## Table of band gap, effective hole mass and effective electron mass for crystals that contain gallium

The table holds the band gap, effective hole mass and effective electron mass of 17 crystals that contain gallium. All values are my own calculations with GLLB-SC, run in GPAW 26.7.0. Before these calculations I relaxed the structures with r2SCAN.

```
crystal      structure  band gap (eV)  hole mass (mₑ)  electron mass (mₑ)
Ga8Sb2As3P3         Pm            0.5            0.12                0.06
Ga2AsP              Cm            1.9            0.18                0.09
Ga2In2AsP3        Amm2            1.3            0.18                0.09
Ga2BP3            Imm2            1.4            0.26                0.35
Ga7BP8              Pm            1.8            0.32                0.27
AlGa3P4           P3m1            2.4            0.33                0.31
Ga2TeSe2            P1            2.1            0.37                0.18
Al2GaInP4           Pm            2.5            0.44                0.29
Ga2PbTe4          Cccm            1.4            0.47                0.29
NaGaTe2          I-42d            2.8            0.48                0.30
Ga2TeSeS            Cc            3.1            0.54                0.42
Ga2HgS4           Ama2            1.7            0.55                0.24
GaAlN2          Pca2_1            4.8            0.69                0.27
GaInSeS         Pmn2_1            2.5            0.80                0.44
GaTlS2          I4/mcm            1.8            0.82                0.34
Al2GaN3         I4/mmm            4.5            0.83                0.58
AlGa3O6             R3            5.8            1.69                0.32
```

- In this set the effective electron mass is smallest for Ga8Sb2As3P3 (0.06 mₑ) and largest for Al2GaN3 (0.58 mₑ).
- Where the effective electron mass is larger, the effective hole mass tends to be larger too, with some exceptions.
- Compare Ga2BP3 with Ga2HgS4: the first has the larger effective electron mass (0.35 mₑ against 0.24 mₑ) and still the smaller effective hole mass (0.26 mₑ against 0.55 mₑ).
- The 3 crystals that contain arsenic have a mean effective electron mass of 0.08 mₑ, the others one of 0.33 mₑ.